Mean nearest-neighbour distances across crystals of three elements

The rows hold 7 crystals of three elements. Their mean nearest-neighbour distances are calculated values, obtained with PBEsol in Quantum ESPRESSO 7.5. The mean atomic mass is not a calculated result. It follows from the formula.

```
crystal           mean nearest-neighbour distance (Å)  mean atomic mass (u)
CdHg2Te3 (P3m1)                                2.8206                   149
NbV4Mo (F-43m)                                 2.6158                    65
ZnGe4S5 (I4/mmm)                               2.5149                    52
SiGe3Pb2 (P3m1)                                2.5066                   110
LaY3N4 (Pm-3m)                                 2.4835                    58
Cu4BrCl3 (P-43m)                               2.3055                    55
FeCuF4 (Cmmm)                                  1.9935                    33
```

Where the mean atomic mass is higher, the mean nearest-neighbour distance is mostly larger too. One exception is LaY3N4. Its mean atomic mass is higher than that of ZnGe4S5, 58 u against 52 u. Yet its mean nearest-neighbour distance is smaller, 2.4835 Å against 2.5149 Å. CdHg2Te3 has the largest mean nearest-neighbour distance in the table, 2.8206 Å. FeCuF4 has the smallest mean nearest-neighbour distance, 1.9935 Å.